# A look at interlayer binding energy, layer spacing and mean nearest-neighbour distance in sheets that contain sulfur

Calculations with LDA, run in SIESTA, supplied the interlayer binding energy, layer spacing and mean nearest-neighbour distance of the 7 sheets that contain sulfur collected in the table below.

```
crystal                             form  binding energy of the two layers (J/m²)  layer spacing (Å)  mean nearest-neighbour distance (Å)
SnBiSbS4  turned 180°, S over a deeper S                                    0.287            12.3347                                 2.76
NbS2           parallel, S over a hollow                                    0.370             5.8528                                 2.45
MoTeS                parallel, Te over S                                    0.176             7.1048                                 2.51
TaS2              turned 180°, S over Ta                                    0.329             5.9092                                 2.45
MoSeS             turned 180°, S over Mo                                    0.327             6.1723                                 2.44
WTeS                 parallel, S over Te                                    0.169             7.1092                                 2.51
MoS2           parallel, S over a hollow                                    0.285             5.9546                                 2.39
```

There is a general trend linking the two properties. Crystals whose layer spacing is larger mostly have an interlayer binding energy that is lower. The comparison between SnBiSbS4 and MoTeS breaks the pattern. The layer spacing is 12.3347 Å for SnBiSbS4 and 7.1048 Å for MoTeS, but the interlayer binding energy of SnBiSbS4, 0.287 J/m², is higher than the 0.176 J/m² found for MoTeS.

At one end of the range stands SnBiSbS4, whose layer spacing of 12.3347 Å is the largest here. At the other end is NbS2, with 5.8528 Å. Close as NbS2 and MoS2 are in layer spacing (5.8528 Å and 5.9546 Å), they stand well apart in interlayer binding energy: 0.370 J/m² for NbS2, 0.285 J/m² for MoS2.